# Antimony-doped crystals and their computed substitution energy and change in volume per atom

The values of substitution energy and change in volume per atom below were calculated, not measured. They cover 9 antimony-doped crystals and were obtained with PBEsol in Quantum ESPRESSO.

```
crystal     crystal structure                                                               defect  substitution energy (eV)  change in volume (%)
Ba2TaBiO6                 R-3                                           Sb-doped, cell of 40 atoms                     0.076                −0.169
SrSi2                  P4_332                                           Sb-doped, cell of 24 atoms                     0.411                 3.203
CdHg4Te5                  R3m                                           Sb-doped, cell of 30 atoms                     0.734                −0.537
SnSe                rock salt                                           Sb-doped, cell of 32 atoms                     0.776                −0.226
Al4Ga2As5P                 Cm                                           Sb-doped, cell of 36 atoms                     0.849                 1.363
TaAs                   I4_1md                                           Sb-doped, cell of 36 atoms                     1.598                 1.091
LiFeP                  P4/nmm                                           Sb-doped, cell of 24 atoms                     1.803                 3.505
Si3Ge3N8                   Cc                                           Sb-doped, cell of 28 atoms                     3.655                 3.210
C                     diamond  Sb-doped, +0.5% biaxial strain in the (111) plane, cell of 32 atoms                    14.977                 4.597
```

Of all entries, Sb-doped C has the largest change in volume per atom (4.597 %). Sb-doped CdHg4Te5 has the smallest (−0.537 %). Sorting by the substitution energy roughly sorts the crystals by the change in volume per atom as well, in the same direction. The tendency does not hold for Sb-doped CdHg4Te5 and Sb-doped Ba2TaBiO6. Sb-doped CdHg4Te5 has a higher substitution energy (0.734 eV vs. 0.076 eV). Its change in volume per atom is nonetheless smaller (−0.537 % vs. −0.169 %). The defect energies refer to the pure elements as the source and sink of atoms. The defects carry no charge.